### Table of mean nearest-neighbour distance and density for crystals of space group I4_1/amd

For 7 crystals of space group I4_1/amd, the mean nearest-neighbour distance and density were calculated with PET-OMat-S. The program used was UPET. The table below shows the results. The mean atomic mass in the table is not a result of the calculations. It follows directly from the chemical formula.

| crystal | mean nearest-neighbour distance (Å) | mean atomic mass (u) | density (g/cm³) |
|---|---|---|---|
| YVO4 | 1.84 | 34.0 | 4.103 |
| MnFeO2 | 2.14 | 35.7 | 5.334 |
| YAlN2 | 2.05 | 36.0 | 4.977 |
| LaVO4 | 1.87 | 42.3 | 4.502 |
| TmVO4 | 1.83 | 47.3 | 5.901 |
| LiAlO2 | 1.91 | 16.5 | 3.410 |
| ScVO4 | 1.80 | 26.6 | 3.631 |

- For these crystals, the density and the mean nearest-neighbour distance are not related in any obvious way.
- The series ScVO4 1.80 Å, YVO4 1.84 Å, LaVO4 1.87 Å differs in one element only, which moves down a group of the periodic table. Along the series the mean nearest-neighbour distance increases at every step.
- Among these crystals, the mean nearest-neighbour distance ranges from 1.80 Å for ScVO4 to 2.14 Å for MnFeO2.